# Calculated volume per atom and band gap of crystals that contain aluminium

The table lists the volume per atom and band gap of 12 crystals that contain aluminium, calculated with PBE in VASP 6.6.1. Calculations with PBE usually give smaller band gaps than measurements do.

```
crystal     structure  volume per atom (Å³)  band gap (eV)
TaAl        CsCl type                16.763          0.000
AlGa2InAs4        R3m                25.139          0.000
AlNi2Ag          P3m1                13.633          0.000
Al3Ni2Ru        P-3m1                12.639          0.000
Al2Ga            Immm                17.076          0.000
Sc4AlN5          C2/m                10.970          0.233
AlGaAsP            Cm                22.207          1.185
Al2GaInN4        Pmm2                11.755          1.198
Zn3AlInO6         R3m                11.935          1.278
AlGa3P4          Amm2                20.856          1.550
AlGa2P3        Cmc2_1                20.855          1.621
AlCl3            P321                22.146          2.526
```

Across these crystals, volume per atom and band gap vary without a clear connection. The band gap averages 1.452 eV among the 3 crystals that contain phosphorus and 0.582 eV among the others. Similar volume per atom does not imply similar band gap: AlGaAsP and AlCl3 have 22.207 Å³ and 22.146 Å³ but 1.185 eV and 2.526 eV.